What follows is a table of 12 crystals of space group P-3m1 that contain bromine with their band gap and density. None of the values is measured. All were calculated at the PBEsol level using GPAW.

```
crystal      band gap (eV)  density (g/cm³)
Cs5RbBr6              4.29            3.734
KInBr2                2.44            3.737
Li2CuBr3              1.99            4.504
Rb4HfPtBr12           1.38            4.641
Rb4ZrPtBr12           1.37            4.418
Rb4TiPtBr12           1.25            4.439
Cs3Sn2PbBr9           0.54            4.445
Y3Si2Br               0.00            4.510
SrHfBr2               0.00            7.451
Cs2ZrHfBr6            0.00            5.364
Cs2MgHfBr6            0.00            4.926
Cs2HfTiBr6            0.00            5.258
```

On the whole, crystals with a higher density have a smaller band gap, though there are exceptions. One exception is Rb4HfPtBr12 compared with Cs3Sn2PbBr9. Although the density of Rb4HfPtBr12 is higher, at 4.641 g/cm³ against 4.445 g/cm³, its band gap of 1.38 eV is larger than the 0.54 eV of Cs3Sn2PbBr9.